# The density of states near the Fermi level, density and lattice parameter a of crystals of space group Pmm2 that contain iodine

The table below holds the density of states near the Fermi level, density and lattice parameter a of 6 crystals of space group Pmm2 that contain iodine, obtained from LDA calculations performed in CP2K.

```
crystal    DOS within 0.2 eV of the Fermi level (states/eV per atom)  density (g/cm³)  a (Å)
MgNiPI                                                          0.71            4.263   3.71
Cr2AsIBr2                                                       0.32            5.434   3.65
Cr2PIBr2                                                        0.31            5.038   3.61
Cr2BiIBr2                                                       0.47            6.430   3.57
Cr2SbIBr2                                                       0.51            5.646   3.56
ZrMoPI                                                          0.44            6.956   3.38
```

- MgNiPI has the largest lattice parameter a in the table at 3.71 Å, while ZrMoPI has the smallest at 3.38 Å.
- In most cases, the lattice parameter a is smaller where the density is higher.
- The trend does not hold for Cr2AsIBr2 and Cr2PIBr2. Although the density of Cr2AsIBr2 is higher (5.434 g/cm³ versus 5.038 g/cm³), its lattice parameter a, 3.65 Å, is larger than that of Cr2PIBr2, 3.61 Å.
- The lattice parameter a shows no steady trend as one element descends its group: Cr2PIBr2 3.61 Å, Cr2AsIBr2 3.65 Å, Cr2SbIBr2 3.56 Å, Cr2BiIBr2 3.57 Å.